Calculations with PBE in VASP gave the change in volume per atom and distance to the site's neighbours shown here. The set covers 9 point defects in crystals that contain niobium.

```
crystal    crystal structure                      defect  change in volume (%)  mean distance to neighbours (Å)
Ta2Nb3N5                  C2                      20% As                 13.21                             2.45
KNbO3                    R3m                    16.7% Cl                  9.03                             2.57
LiNbMnO4              P4_322   F-doped, cell of 28 atoms                  0.28                             2.04
BaSrNb2O6              Fm-3m  La-doped, cell of 40 atoms                  0.15                             2.86
TaNbAl6               P4/mmm                    4.17% Zn                  0.01                             2.83
Ta4NbC5                 R-3m                     8.33% W                 -0.46                             2.23
Nb3VC2                  P3m1                       25% N                 -0.75                             2.16
ZrHfNb2O8              P-4m2                     6.25% H                 -1.34                             2.05
NbAsP                   C2/m                       25% W                 -1.65                             2.65
```

The distance to the site's neighbours is largest for La-doped BaSrNb2O6 and smallest for F-doped LiNbMnO4. The two values are 2.86 Å and 2.04 Å. The change in volume per atom gives no useful guide to the distance to the site's neighbours for these crystals.